# Results for crystals of space group Pmm2 that contain lead: minimum optical phonon frequency and maximum zone-centre phonon frequency without LO shift

The table lists the minimum optical phonon frequency and maximum zone-centre phonon frequency without LO shift of 19 crystals of space group Pmm2 that contain lead, calculated with PET-OMAD-S in UPET.

| crystal | min. optical phonon at Γ (cm⁻¹) | max. phonon at Γ, no LO shift (cm⁻¹) |
|---|---|---|
| GePbTeS | −164.63 | 143 |
| SnPbTeS | −119.58 | 143 |
| CdPbTeS | −98.55 | 120 |
| ZnPbSeS | −97.69 | 320 |
| TaGe2Pb | −78.11 | 264 |
| Pb4Te2SeS | −64.26 | 165 |
| BaPbPI | −38.46 | 261 |
| GeSn2Pb5 | 14.28 | 187 |
| Pb3SbP | 30.10 | 197 |
| Ge2SnPb | 33.92 | 225 |
| HgPbTeS | 34.32 | 239 |
| Si5Ge6Pb | 34.82 | 393 |
| CdAg5Pb2 | 36.30 | 152 |
| GePb6C5 | 40.69 | 551 |
| Si3Ge4Pb | 45.02 | 391 |
| GaCu6Pb | 67.89 | 225 |
| Si3Ge3PbC | 71.49 | 743 |
| Si3SnPbC3 | 74.95 | 747 |
| AlCu6Pb | 81.85 | 301 |

Crystals with a higher maximum zone-centre phonon frequency without LO shift mostly had a higher minimum optical phonon frequency as well. Against this tendency, the minimum optical phonon frequency of ZnPbSeS (−97.69 cm⁻¹) was lower than that of CdAg5Pb2 (36.30 cm⁻¹), even though its maximum zone-centre phonon frequency without LO shift was higher (320 cm⁻¹ against 152 cm⁻¹). Si3SnPbC3 had the highest maximum zone-centre phonon frequency without LO shift in the table (747 cm⁻¹), and CdPbTeS had the lowest maximum zone-centre phonon frequency without LO shift (120 cm⁻¹). The 3 crystals that contain carbon had a mean maximum zone-centre phonon frequency without LO shift of 680 cm⁻¹, the others one of 233 cm⁻¹. In the phonon table, negative frequencies were used to denote imaginary frequencies. An imaginary frequency indicated that the structure was not stable in the form that was calculated.